Worked example on films that contain indium: ionisation energy, band gap and electron affinity

Using the unnamed code with HSE06+D3(BJ)-ATM, the ionisation energy, band gap and electron affinity were calculated for each of 7 films that contain indium, and the table records the results. The structures used here had first been relaxed with a different method, PBE.

| crystal | crystal structure | film | ionisation energy (eV) | band gap (eV) | electron affinity (eV) |
|---|---|---|---|---|---|
| Sc3InN4(110) | P4/mmm | 9.1 Å | 4.4 | 2.0 | 2.396 |
| Al3In2Sb5(11-20) | R3m | 9.0 Å | 5.1 | 1.4 | 3.781 |
| GaInSb2(11-20) | R3m | 11.4 Å | 4.9 | 1.0 | 3.873 |
| GaIn3As4(11-20) | R3m | 8.6 Å | 5.3 | 1.4 | 3.887 |
| GaIn4As5(100) | Imm2 | 8.6 Å | 5.3 | 1.4 | 3.902 |
| InGaZnO4(11-20) | R3m | 5.0 Å | 6.8 | 2.6 | 4.214 |
| InCuSe2(110) | I-42d | 8.3 Å | 5.7 | 1.4 | 4.222 |

In this set, the ionisation energy ranged from 4.4 eV for Sc3InN4(110) to 6.8 eV for InGaZnO4(11-20). On the whole, the ionisation energy was higher where the electron affinity was larger. For GaInSb2(11-20) compared with Al3In2Sb5(11-20), the tendency was reversed. The electron affinity was 3.873 eV against 3.781 eV, while the ionisation energy was 4.9 eV against 5.1 eV, so GaInSb2(11-20) had the larger electron affinity and still the lower ionisation energy.